The table below lists the Debye temperature, maximum zone-centre phonon frequency without LO shift and shear modulus of 11 crystals of space group Cm, all calculated with SevenNet-l3i5+D3(BJ) in SevenNet 0.13.0.

```
crystal	elastic Debye temperature (K)	max. phonon at Γ, no LO shift (cm⁻¹)	shear modulus (GPa)
AlInO3	486.42	759.29	60.7
AlGaIn2O6	428.01	758.32	50.1
SnSiO3	382.25	1043.16	37.0
Al3Ga5As4P4	346.19	426.67	34.6
AlInS3	316.66	431.66	26.0
AlGa4As4P	299.96	360.47	30.5
Sc2AlGaSe6	238.20	318.40	19.7
AlInSe3	225.07	365.60	19.8
MgCd2HgS4	192.60	329.43	13.5
MgCd2HgSe4	163.41	271.53	12.3
Bi2Sb4Te8Se	160.27	164.52	16.3
```

Looking at maximum zone-centre phonon frequency without LO shift alone, SnSiO3 leads with 1043.16 cm⁻¹, and Bi2Sb4Te8Se trails with 164.52 cm⁻¹. Where the Debye temperature is higher, the maximum zone-centre phonon frequency without LO shift is mostly higher too. Not every pair fits. With a Debye temperature of 486.42 K, AlInO3 is ahead of SnSiO3 at 382.25 K, but its maximum zone-centre phonon frequency without LO shift of 759.29 cm⁻¹ is lower than the 1043.16 cm⁻¹ of SnSiO3.